What you see in the table are the net spin moments per atom of 17 crystals that contain antimony, calculated with LDA using SIESTA. The geometry of each crystal comes from an earlier relaxation with PBEsol. The mean atomic mass is not a calculated result. It follows directly from the formula.

```
crystal         structure  net moment per atom (μB)  mean atomic mass (u)
MnPtSb           P4_2/mmc                      1.44                   124
BaMnSb2            I4/mmm                      0.00                   109
CrSb2                Pnnm                      0.67                    99
MnNiSb6              C2/m                      0.13                   106
MnPtSb       half-Heusler                      1.33                   124
Mn3Au2PtSb3          P3m1                      1.50                   124
MnRhSb6              C2/m                      0.25                   111
FePd6Sb            P4/mmm                      0.55                   102
CrSb            NiAs type                      1.30                    87
Mn3Co2PtSb3          P3m1                      1.12                    94
MnCoSb6              C2/m                      0.25                   106
BaCrSb2            I4/mmm                      0.00                   108
Li6CoSb2            P-62m                      0.11                    38
FeSb2                Pa-3                      0.49                   100
CaMn2Sb2            P-3m1                      1.18                    79
Mn3PtRu2Sb3          P3m1                      0.96                   103
Cr3NiSb4            P-3m1                      1.02                    88
```

Averaged over the 5 crystals that contain platinum, the net spin moment per atom is 1.27 μB. Over the remaining crystals it is 0.50 μB. The net spin moment per atom and the mean atomic mass seem unrelated for these crystals, at least in any way the table makes clear.